### Overview of band gaps for crystals of space group Cmc2_1

This page gives calculated band gaps for 7 crystals of space group Cmc2_1. The calculations were done in VASP 6.6.1 at the PBEsol level. The mean atomic mass is not a calculated result. It follows directly from the formula.

| crystal | mean atomic mass (u) | band gap (eV) |
|---|---|---|
| W4Si7 | 84.72 | 0.0 |
| Ga2InN3 | 49.38 | 1.0 |
| MgZn3O4 | 35.56 | 1.2 |
| Y2AlN3 | 41.14 | 1.6 |
| Ga3AlN4 | 36.52 | 2.4 |
| ScAl2N3 | 23.49 | 2.9 |
| GaAl3N4 | 25.84 | 3.5 |

The largest band gap in the table belongs to GaAl3N4 (3.5 eV), the smallest band gap to W4Si7 (0.0 eV). On the whole, the band gap and the mean atomic mass move in opposite directions: a larger band gap tends to come with a lower mean atomic mass. Y2AlN3 and MgZn3O4 go the other way. Although the band gap of Y2AlN3 (1.6 eV) is larger than that of MgZn3O4 (1.2 eV), the mean atomic mass of Y2AlN3 (41.14 u) is higher than that of MgZn3O4 (35.56 u). Looking at the 4 crystals that contain aluminium, their band gap averages 2.6 eV. The other crystals average 0.7 eV.

With PBEsol, calculated band gaps usually come out below measured ones.